## Computed ionisation energy, minimum direct gap, surface energy and electron affinity across films with (110) faces

We report the ionisation energy, minimum direct gap, surface energy and electron affinity of 13 films with (110) faces. The values were obtained from PBEsol calculations in VASP 6.6.1.

```
crystal        crystal structure    film  ionisation energy (eV)  minimum direct gap (eV)  surface energy (J/m²)  electron affinity (eV)
GaN(110)             zinc blende  14.6 Å                    5.82                     1.57                  1.949                     4.3
SnO2(110)               I4_1/amd   5.7 Å                    7.24                     2.02                  1.298                     5.2
AlAs(110)            zinc blende   8.1 Å                    5.40                     1.54                  0.800                     4.3
MgF2(110)                 rutile  16.4 Å                    8.85                     5.91                  0.684                     3.0
NaF(110)               rock salt   9.8 Å                    6.24                     4.96                  0.658                     1.3
Pb2SeS(110)                 P2/m   3.7 Å                    4.21                     0.44                  0.524                     3.8
ZnF2(110)                 rutile   6.7 Å                    8.38                     3.29                  0.418                     5.1
BaAlAgH6(110)              F-43m  10.8 Å                    4.44                     0.70                  0.346                     3.8
PbTe(110)              rock salt   4.6 Å                    4.69                     1.20                  0.259                     3.6
KNaSe(110)          half-Heusler  12.9 Å                    3.99                     1.94                  0.241                     2.2
CsKS(110)           half-Heusler  10.9 Å                    3.19                     1.88                  0.189                     1.4
Rb2Se3(110)               Cmc2_1   6.2 Å                    3.96                     1.34                  0.176                     2.6
RbKIBr(110)               P4/mmm   3.5 Å                    5.66                     4.08                  0.113                     1.6
```

In most cases, the crystals with the larger minimum direct gap also have the higher ionisation energy. A departure from this pattern appears for CsKS(110) and BaAlAgH6(110). The minimum direct gap is larger for CsKS(110) (1.88 eV) than for BaAlAgH6(110) (0.70 eV), yet the ionisation energy is lower for CsKS(110) (3.19 eV) than for BaAlAgH6(110) (4.44 eV).